### Data for crystals that contain holmium: volumes per atom

This table holds calculated volumes per atom for 9 crystals that contain holmium. I ran the calculations in VASP 6.6.1 at the PBE level. The column with the mean atomic mass is taken from the formula, not from the calculations.

| crystal | structure | mean atomic mass (u) | volume per atom (Å³) |
|---|---|---|---|
| HoNiPb | Pnma | 143.6 | 21.13 |
| Ho4CdCo | F-43m | 138.5 | 24.85 |
| Dy2HoNi | Pnma | 137.2 | 25.57 |
| HoSe | rock salt | 122.0 | 24.92 |
| HoNiP | I4_1md | 84.9 | 16.73 |
| Ho2VS5 | Pbam | 67.6 | 19.28 |
| La5Ho2Mn4C9 | C2/m | 67.6 | 16.59 |
| HoErAl5Co | R3m | 65.8 | 18.58 |
| HoAl4Ga4Fe4 | I4/mmm | 59.6 | 14.60 |

The volume per atom ranges from 14.60 Å³ for HoAl4Ga4Fe4 to 25.57 Å³ for Dy2HoNi. As a rule, the volume per atom and the mean atomic mass rise together in this table, though not in every case. One deviation concerns Dy2HoNi and HoNiPb: with 25.57 Å³ against 21.13 Å³, Dy2HoNi has the larger volume per atom, yet its mean atomic mass, 137.2 u, is lower than the 143.6 u of HoNiPb.